## Computed density of states near the Fermi level and net spin moment per atom of selected crystals that contain iron

The density of states near the Fermi level and net spin moment per atom of 13 crystals that contain iron were calculated with RPBE, using GPAW 26.7.0, and are collected in the table. Structural relaxation preceded the calculations and was carried out with PBEsol. The mean atomic mass follows from the formula alone and was not calculated.

\begin{tabular}{lrrr}
\hline
crystal & DOS within 0.2 eV of the Fermi level (states/eV per atom) & net moment per atom (μB) & mean atomic mass (u) \\
\hline
FeCo (CsCl type) & 0.8 & 2.21 & 57.4 \\
Fe5Co4Pd (P4/m) & 0.9 & 2.09 & 62.1 \\
FeNi (R-3m) & 0.9 & 1.55 & 57.3 \\
Fe2Co3Ni3 (R-3m) & 1.4 & 1.53 & 58.1 \\
Fe2Co3Pt3 (R-3m) & 0.9 & 1.53 & 109.2 \\
Fe2CoPd3 (Amm2) & 1.0 & 1.43 & 81.6 \\
AlFePtRh (Pmmm) & 0.7 & 0.95 & 95.2 \\
BaHfFe2O6 (R32) & 0.5 & 0.63 & 52.4 \\
MgFeCuMo (P4mm) & 0.6 & 0.60 & 59.9 \\
FeB (Pnma) & 0.8 & 0.57 & 33.3 \\
FeCoB2 (Pmn2\_1) & 0.6 & 0.27 & 34.1 \\
NaLaTaFeO6 (F-43m) & 0.4 & 0.10 & 49.5 \\
La2AlFeO6 (Fm-3m) & 0.5 & 0.10 & 45.7 \\
\hline
\end{tabular}

The data show a tendency for the net spin moment per atom to be larger in crystals whose density of states near the Fermi level is higher. Fe2CoPd3 and FeCo run counter to this trend. The density of states near the Fermi level is 1.0 states/eV per atom for Fe2CoPd3 and 0.8 states/eV per atom for FeCo, whereas the net spin moment per atom is 1.43 μB and 2.21 μB, so that the net spin moment per atom of Fe2CoPd3 is smaller despite its higher density of states near the Fermi level. A mean net spin moment per atom of 0.28 μB is found for the 3 crystals that contain oxygen, against 1.27 μB for the rest.